**Crystals of three elements: density of states near the Fermi level and Fermi velocity**

For 6 crystals of three elements, the density of states near the Fermi level and Fermi velocity given here were computed at the optB88-vdW level using CP2K. All calculations start from structures relaxed with LDA.

```
crystal  structure  DOS within 0.2 eV of the Fermi level (states/eV per atom)  mean Fermi velocity (×10⁵ m/s)
NiCuRh2         Cm                                                        1.4                            2.11
Zr2CN         R-3m                                                        0.2                            8.36
Si2CN         R-3m                                                        0.2                           11.16
Hf2CN         R-3m                                                        0.2                            9.31
Ti2CN         R-3m                                                        0.3                            6.11
Nb2AsP        Imm2                                                        0.2                            3.30
```

The Fermi velocity is highest for Si2CN and lowest for NiCuRh2, with values of 11.16 ×10⁵ m/s and 2.11 ×10⁵ m/s respectively. A higher density of states near the Fermi level usually goes with a lower Fermi velocity in this table. The trend does not hold for Ti2CN and Nb2AsP. Although the density of states near the Fermi level of Ti2CN is higher (0.3 states/eV per atom compared with 0.2 states/eV per atom), its Fermi velocity of 6.11 ×10⁵ m/s is higher than the 3.30 ×10⁵ m/s of Nb2AsP. The Fermi velocity rises monotonically along Ti2CN 6.11 ×10⁵ m/s, Zr2CN 8.36 ×10⁵ m/s, Hf2CN 9.31 ×10⁵ m/s, in which only one element changes down the group.